Calculated values, PET-OMAD-S in UPET: formation energy and volume per atom for 12 crystals of space group C222, one row per crystal.

\begin{tabular}{lrr}
\hline
crystal & formation energy (eV/atom) & volume per atom (Å³) \\
\hline
AlIn4BBi4P2 & 0.17 & 29.3 \\
CdHgAs2P2 & 0.00 & 23.4 \\
Mg3Cu5 & -0.01 & 13.8 \\
AlIn4SbAs6 & -0.10 & 28.1 \\
AuPdSn8 & -0.21 & 24.1 \\
AlGa2In3As6 & -0.26 & 25.4 \\
YNb2V4Sn6 & -0.30 & 19.0 \\
HfW2Si6 & -0.44 & 14.0 \\
LaSc3Si4Ge4 & -0.46 & 19.1 \\
HfV2Si6 & -0.54 & 13.6 \\
TiTa2Si6 & -0.61 & 14.2 \\
Ti2NbVSi8 & -0.64 & 13.6 \\
\hline
\end{tabular}

On the whole the volume per atom goes up with the formation energy, with some exceptions. I note Mg3Cu5 as an exception. Against LaSc3Si4Ge4, it has the higher formation energy (-0.01 eV/atom against -0.46 eV/atom), while its volume per atom is smaller (13.8 Å³ against 19.1 Å³). I split the table: the 3 crystals that contain indium average 27.6 Å³ in volume per atom, the remaining ones 17.2 Å³.